**Computed density of states near the Fermi level and substitution energy in copper-doped crystals**

All density of states near the Fermi level and substitution energy values in the following table come from PBEsol calculations in VASP. The table covers 13 copper-doped crystals.

```
crystal	crystal structure	defect	DOS within 0.4 eV of the Fermi level (states/eV per atom)	substitution energy (eV)
MnZnNi6	P4/mmm	Cu-doped, cell of 32 atoms	1.228	0.7
Zr2Ir	I4/mcm	Cu-doped, cell of 24 atoms	1.157	1.6
Mn2Fe2Co	I4mm	Cu-doped, cell of 25 atoms	1.144	0.4
YZn	CsCl type	Cu-doped, cell of 32 atoms	0.909	0.3
LaAu	Cmcm	Cu-doped, −0.5% biaxial strain in the (001) plane, cell of 24 atoms	0.846	1.4
Al2Ni3	P4/mmm	Cu-doped, cell of 40 atoms	0.623	0.3
Ga2FeS4	–	Cu-doped, sheet, cell of 28 atoms	0.509	0.0
Li3Ag	P6_3/mmc	Cu-doped, cell of 24 atoms	0.337	0.2
ZrPtSi2	Pmn2_1	Cu-doped, cell of 32 atoms	0.337	1.5
Pt4Si3Ge	Pm	Cu-doped, cell of 32 atoms	0.266	1.2
PdPtSi2	Pmc2_1	Cu-doped, cell of 32 atoms	0.266	1.5
Li3Ga2	R-3m	Cu-doped, cell of 35 atoms	0.208	0.6
Ag5Pb2O6	P-31m	Cu-doped, cell of 26 atoms	0.143	-0.3
```

Density of states near the Fermi level does not follow substitution energy here in any way I can make out. The highest density of states near the Fermi level in the table belongs to Cu-doped MnZnNi6 (1.228 states/eV per atom), the lowest to Cu-doped Ag5Pb2O6 (0.143 states/eV per atom).

I treat the defects as neutral and take the pure elements as the source and sink for exchanged atoms.